## Results for crystals of three elements, density and volume per atom

What follows is a table of density and volume per atom for 12 crystals of three elements, computed with PBE in the unnamed plane-wave code. Unlike the other columns, the mean atomic mass follows from the formula alone.

```
crystal   structure  density (g/cm³)  mean atomic mass (u)  volume per atom (Å³)
Cs3LiCd       Pm-3m              2.0                   104                  87.2
Cs3KSb         P4mm              2.6                   112                  72.6
Mg2Ge2N       P-6m2              3.5                    42                  19.7
Be3AgS4       Im-3m              3.8                    33                  14.4
Al3BSb2      Cmc2_1              4.0                    56                  23.4
CaCu3C2      I4/mmm              4.2                    42                  16.7
LiNbO3         R-3c              4.5                    30                  10.9
Ca3TlRh    P6_3/mmc              4.7                    86                  30.3
B2SbI3        P-6m2              4.9                    87                  29.4
Zr2Pd2Se     P6/mmm              5.8                    95                  27.3
Sc2HfN2      I4/mmm              6.5                    59                  15.1
Hf3SnS4        R-3m              8.6                    98                  19.0
```

Of all entries, Cs3LiCd shows the largest volume per atom, 87.2 Å³, and LiNbO3 the smallest, 10.9 Å³. In general, a larger volume per atom comes with a higher mean atomic mass in this table.

An exception shows up with Ca3TlRh, whose volume per atom of 30.3 Å³ is larger than that of Hf3SnS4 (19.0 Å³). Its mean atomic mass, 86 u, is nonetheless lower than the 98 u of Hf3SnS4. Another case that goes against the trend is Mg2Ge2N versus Sc2HfN2. Mg2Ge2N has the larger volume per atom (19.7 Å³ against 15.1 Å³), yet its mean atomic mass of 42 u is lower than the 59 u of Sc2HfN2.